**Crystals that contain tantalum: Young's modulus, elastic constant C33, minimum optical phonon frequency and elastic constant C12**

The table below lists 12 crystals that contain tantalum with their Young's modulus, elastic constant C33, minimum optical phonon frequency and elastic constant C12, all calculated with PET-OMAD-S in UPET 0.3.1.

```
crystal              Young's modulus (GPa)  C33 (GPa)  min. optical phonon at Γ (cm⁻¹)  C12 (GPa)
TaNbAl10 (R-3)                         194     237.54                            135.1       38.0
TaNi3 (I4/mmm)                         277     335.60                            165.7      191.4
Hf2TaC2N (P3m1)                        411     433.54                             99.4      139.5
HfTaWC3 (P3m1)                         422     464.05                             99.0      175.9
TiTaN2 (P-6)                           383     594.12                            167.2      203.9
Ta2Al3C4 (P6_3/mmc)                    356     356.04                             51.4      151.5
TaNbCu6Se8 (P-42m)                      55      75.07                             36.1       16.6
Ta3Pt4 (I4/mmm)                        198     403.65                             70.6      278.3
TaNb3Si2C6 (P3m1)                      186     375.85                             44.5      134.9
TiTa2Nb2N5 (I4/mmm)                    364     590.90                             80.7      316.6
ZrTa3Si4C8 (I-4m2)                     172     296.05                             89.8       96.3
Ta5W4Mo (P4/mmm)                       161     312.69                             37.7      188.3
```

There is a tendency for the elastic constant C12 to be higher where the elastic constant C33 is higher. Compare Hf2TaC2N with TaNi3: at 433.54 GPa against 335.60 GPa, the elastic constant C33 of Hf2TaC2N is higher, while its elastic constant C12 of 139.5 GPa is lower than the 191.4 GPa of TaNi3. Averaged over the 3 entries that contain nitrogen, the elastic constant C12 is 220.0 GPa. The remaining crystals average 141.2 GPa. TaNbCu6Se8 sits at the low end with an elastic constant C12 of 16.6 GPa, and TiTa2Nb2N5 at the high end with 316.6 GPa.